### Worked example: elastic constants C44 of crystals of space group P3m1

For this exercise, 9 crystals of space group P3m1 were calculated with rigid-ion Morse in LAMMPS, and the table gives their elastic constants C44. The mean atomic mass in the table is simply derived from the formula of each crystal.

| crystal | mean atomic mass (u) | C44 (GPa) |
|---|---|---|
| Mg4TiSiO8 | 21.51 | 52.51 |
| Zn5NiO6 | 40.13 | 42.81 |
| MgZn5O6 | 37.27 | 42.14 |
| ZnCoO2 | 39.08 | 41.38 |
| MgCoO2 | 28.81 | 39.99 |
| Mg3Co5O8 | 30.97 | 39.92 |
| MnZn5O6 | 39.82 | 36.12 |
| MgZn2O3 | 33.84 | 30.41 |
| MnZnO2 | 38.08 | 30.09 |

Of the crystals in the table, Mg4TiSiO8 has the highest elastic constant C44, 52.51 GPa, and MnZnO2 the lowest, 30.09 GPa. For this set, the elastic constant C44 and the mean atomic mass appear to be unrelated. If we separate the 6 crystals that contain zinc from the rest, the mean elastic constant C44 is 37.16 GPa for the first group and 44.14 GPa for the second.